## Table of distance to the site's neighbours and change in volume per atom for point defects in crystals that contain titanium

Here are 12 point defects in crystals that contain titanium. The columns show distance to the site's neighbours and change in volume per atom. These are calculated values. The method is PET-OMat-S, and the program is UPET.

| crystal | crystal structure | defect | mean distance to neighbours (Å) | change in volume (%) |
|---|---|---|---|---|
| ZrTiPb2O6 | P4mm | 16.7% N | 1.8928 | -0.7 |
| TiSiGe | P2 | 25% Sc | 2.9570 | 3.8 |
| Ti2O | CdI2 type | 5.56% N | 2.1040 | 0.0 |
| Ti3Sb | Pm-3n | 12.5% P | 2.7681 | -1.9 |
| ZrTi3Si8 | Amm2 | As-doped, cell of 36 atoms | 2.6716 | 0.6 |
| Ti3Au | Pm-3n | Pt-doped, cell of 32 atoms | 2.8236 | -0.5 |
| Ti3Pd5 | P4/mmm | Hf-doped, cell of 32 atoms | 2.9737 | 1.0 |
| TiSiC2 | P3m1 | 25% B | 2.1054 | 5.7 |
| Ti4Ni4Si3Ge | Pm | 25% Ag | 2.7572 | 5.1 |
| SrTiO3 | cubic perovskite | Nb-doped, cell of 40 atoms | 1.9990 | 1.5 |
| MgTiN2 | Pnma | 25% V | 1.9962 | -1.3 |
| Ti2InN | P6_3/mmc | 12.5% Zn | 3.0211 | -1.1 |

In this set, the distance to the site's neighbours does not follow the change in volume per atom in any clear way. Among these crystals, TiSiC2 with 25% B has the largest change in volume per atom. Ti3Sb with 12.5% P has the smallest one. The mean change in volume per atom is 3.8 % for the 4 crystals that contain silicon. It is -0.4 % for the remaining ones.